For 12 crystals of space group Pmma, we calculated the net spin moment per atom and formation energy with PBE, using VASP. The results are given below.

```
crystal    net moment per atom (μB)  formation energy (eV/atom)
VWO4                           0.22                      −1.989
WMoO5                          0.17                      −1.964
Al2CoPt3                       0.00                      −0.743
Y2Fe3SiGe                      0.61                      −0.469
BaIn4Ni                        0.00                      −0.299
FePd2Ge2                       0.00                      −0.164
BaTl4Ni                        0.00                      −0.118
MnPd2Bi                        0.00                      −0.095
NiPd2Bi                        0.00                      −0.070
Co2AuGe2                       0.03                      −0.069
TiCu                           0.19                      −0.066
Zn5Fe7C3                       0.52                       0.102
```

The formation energy is highest for Zn5Fe7C3 (0.102 eV/atom) and lowest for VWO4 (−1.989 eV/atom). In this table, the formation energy and the net spin moment per atom vary largely independently of each other.